Density, lattice parameter c and minimum direct gap in crystals of space group I-42d

This table covers 7 crystals of space group I-42d. Its columns give the density, lattice parameter c and minimum direct gap. The numbers come from r2SCAN+D3(BJ) calculations run in GPAW 26.7.0.

```
crystal  density (g/cm³)    c (Å)  minimum direct gap (eV)
SiS2                2.36   8.7376                      3.5
GeS2                3.26   9.1086                      3.1
LiInS2              3.45  11.1746                      2.7
Al2GeSe             3.64  11.5411                      1.7
SnS2                3.74  10.2628                      2.2
SiSe2               4.06   9.1896                      2.8
LiInTe2             4.82  12.5729                      2.0
```

The minimum direct gap and the lattice parameter c tend to move in opposite directions. Where the minimum direct gap is larger, the lattice parameter c is usually smaller. A few crystals may not follow this. Take LiInS2 and SnS2 as a counterexample. Their minimum direct gap values are 2.7 eV and 2.2 eV. Their lattice parameter c values are 11.1746 Å and 10.2628 Å. So LiInS2 has the larger minimum direct gap, but its lattice parameter c is larger. The table contains 4 crystals that contain sulfur. For these, the mean lattice parameter c comes to 9.8209 Å. For all others it comes to 11.1012 Å. Which crystal has the largest lattice parameter c? The answer is LiInTe2, with 12.5729 Å. The smallest lattice parameter c is found for SiS2, with 8.7376 Å.